For 7 crystals that contain phosphorus, we calculated the band gaps with PBE, using Elk. The results are collected in the following table. The column with the mean atomic mass needs no calculation, since the formula alone determines it.

| crystal | structure | band gap (eV) | mean atomic mass (u) |
|---|---|---|---|
| GaInBiP | R3m | 0.000 | 106.12 |
| In6SbAs2P3 | P3m1 | 0.000 | 87.79 |
| AlIn3As3P | Pm | 0.188 | 78.40 |
| InP | NiAs type | 0.000 | 72.90 |
| LiZnP | half-Heusler | 1.336 | 34.43 |
| Al3GaP4 | P-43m | 1.667 | 34.32 |
| B2PN | P3m1 | 0.459 | 16.65 |

Averaged over the 4 crystals that contain indium, the band gap is 0.047 eV. For the remaining crystals the mean is 1.154 eV. In most cases, the crystal with the higher mean atomic mass has the smaller band gap. This does not hold for AlIn3As3P and InP. The mean atomic mass of AlIn3As3P is higher (78.40 u against 72.90 u), but its band gap of 0.188 eV is larger than the 0.000 eV of InP. Keep in mind that calculations like these don't show whether all of these crystals can actually be made. Some of them exist only on paper.